# Table: mean nearest-neighbour distance, formation energy and density for crystals that contain hafnium

This page gives calculated mean nearest-neighbour distance, formation energy and density for 8 crystals that contain hafnium. The calculations were done in VASP at the r2SCAN level.

```
crystal,mean nearest-neighbour distance (Å),formation energy (eV/atom),density (g/cm³)
HfO2 (P3_121),1.9366,-3.51,4.8
Hf3SnO8 (I2_12_12_1),2.0446,-3.37,7.8
ZrHfO4 (I-4m2),2.0622,-3.83,6.6
HfPbO3 (Imma),2.1840,-2.85,10.4
Hf3Ga2Cu4 (P-62m),2.5244,-0.36,11.1
HfTaSi (P4/nmm),2.7165,-0.69,12.1
Hf5Ga3 (P6_3/mcm),2.7508,-0.52,11.8
ZrHf3Se8 (Pmmm),2.7863,-1.14,7.5
```

The density ranges from 4.8 g/cm³ for HfO2 up to 12.1 g/cm³ for HfTaSi. There is a rough trend that the density is higher where the formation energy is higher. Hf3Ga2Cu4 and HfTaSi go the other way. Although the formation energy of Hf3Ga2Cu4 (−0.36 eV/atom) is higher than that of HfTaSi (−0.69 eV/atom), the density of Hf3Ga2Cu4 (11.1 g/cm³) is lower than that of HfTaSi (12.1 g/cm³). The mean density is 7.4 g/cm³ for the 4 crystals that contain oxygen and 10.6 g/cm³ for all other crystals in the table.